Overview of the calculated shear modulus, Poisson's ratio and phonon-limited resistivity at 300 K of crystals that contain titanium

The shear modulus, Poisson's ratio and phonon-limited resistivity at 300 K reported here for 12 crystals that contain titanium are calculated values. They were obtained with the unnamed plane-wave code, using PBEsol.

| crystal | structure | shear modulus (GPa) | Poisson's ratio | resistivity from phonons at 300 K (μΩ cm) |
|---|---|---|---|---|
| HfTi3Al2C2 | P3m1 | 115.5 | 0.182 | 13 |
| Ti6C5 | C2/m | 172.5 | 0.189 | 16 |
| TiNbAl4 | Amm2 | 87.0 | 0.220 | 17 |
| TiTaCu | P4/nmm | 66.3 | 0.320 | 23 |
| Ti5Al4Cu | P4/mmm | 68.9 | 0.265 | 24 |
| ZrHfTiN3 | I4mm | 167.6 | 0.245 | 24 |
| TiTaNbN3 | Amm2 | 210.9 | 0.229 | 28 |
| Ti2AlB | P6_3/mmc | 75.3 | 0.234 | 33 |
| TiTaAlW | P4mm | 80.4 | 0.302 | 45 |
| TiTaGe2 | R-3m | 52.7 | 0.333 | 50 |
| TiCu4Ru | F-43m | 54.6 | 0.372 | 72 |
| Ti2AlAg | P3m1 | 57.8 | 0.288 | 85 |

With 210.9 GPa, TiTaNbN3 has the highest shear modulus of all crystals in the table, whereas the shear modulus of TiTaGe2 is lowest, at 52.7 GPa. In general, a higher shear modulus is accompanied by a lower Poisson's ratio. One deviation from the trend is found when TiTaNbN3 is compared with HfTi3Al2C2: with a higher shear modulus (210.9 GPa against 115.5 GPa), TiTaNbN3 nevertheless has a Poisson's ratio that is higher (0.229 against 0.182). A mean shear modulus of 63.3 GPa is obtained for the 3 crystals that contain copper, compared with 113.3 GPa for the rest.